For 9 crystals of space group Pnma, the maximum atomic spin moment, formation energy and volume per atom were calculated with PBE+U using VASP, and the results are collected below.

| crystal | max. spin moment of an atom (μB) | formation energy (eV/atom) | volume per atom (Å³) |
|---|---|---|---|
| Rb2VO3F | 0.0 | −2.548 | 21.2 |
| YNiO3 | 1.4 | −2.515 | 10.9 |
| NaCoCuO2 | 2.2 | −1.065 | 12.7 |
| NaCr2O4 | 2.9 | −2.186 | 10.3 |
| CrTlAgO3 | 2.9 | −1.288 | 14.3 |
| CrAuSiO4 | 3.0 | −1.949 | 11.9 |
| FeCuAsO4 | 3.8 | −1.390 | 12.5 |
| EuNiSb | 6.7 | −0.634 | 22.4 |
| GdGaPt | 6.9 | −1.044 | 20.3 |

EuNiSb has the highest formation energy in the table, at −0.634 eV/atom, and Rb2VO3F the lowest, at −2.548 eV/atom. Crystals with a larger maximum atomic spin moment mostly have a higher formation energy as well. CrAuSiO4 does not fit this tendency. Its maximum atomic spin moment is larger than that of NaCoCuO2 (3.0 μB against 2.2 μB), yet its formation energy is lower (−1.949 eV/atom against −1.065 eV/atom).